**Calculated volume per atom and effective electron mass of crystals of space group R3**

Every value in the table below is a calculated one: GPAW 26.7.0 was used with r2SCAN to obtain the volume per atom and effective electron mass of 18 crystals of space group R3.

\begin{tabular}{lrr}
\hline
crystal & volume per atom (Å³) & electron mass (mₑ) \\
\hline
KNaTa2O6 & 14.047 & 3.164 \\
CsCdAs3O6 & 20.099 & 0.892 \\
LaYAl2O6 & 11.813 & 0.749 \\
LaLuYAlO6 & 13.362 & 0.641 \\
BaSrScBiO6 & 14.323 & 0.589 \\
CsKPbH6O6 & 12.131 & 0.513 \\
LuYAl2O6 & 11.189 & 0.494 \\
MgHf2ZnO6 & 11.473 & 0.482 \\
CsKGeH6O6 & 11.236 & 0.430 \\
Hf2ZnCdO6 & 12.298 & 0.429 \\
CsKSnH6O6 & 11.747 & 0.429 \\
MgCdSiGeO6 & 10.069 & 0.329 \\
ScGaIn2O6 & 11.655 & 0.306 \\
AlGaIn2O6 & 10.883 & 0.250 \\
AlIn3O6 & 11.547 & 0.239 \\
Ag3SBr & 22.452 & 0.220 \\
Ag3SI & 23.693 & 0.194 \\
AlGaIn2S6 & 19.872 & 0.135 \\
\hline
\end{tabular}

At one end of the range is Ag3SI, whose volume per atom is largest in the table at 23.693 Å³, and at the other end is MgCdSiGeO6, whose volume per atom is smallest, at 10.069 Å³. There is no obvious tendency connecting volume per atom and effective electron mass in this table, so one cannot be used to guess the other. Although the volume per atom is almost equal for KNaTa2O6 (14.047 Å³) and BaSrScBiO6 (14.323 Å³), their effective electron mass differs clearly, 3.164 mₑ against 0.589 mₑ.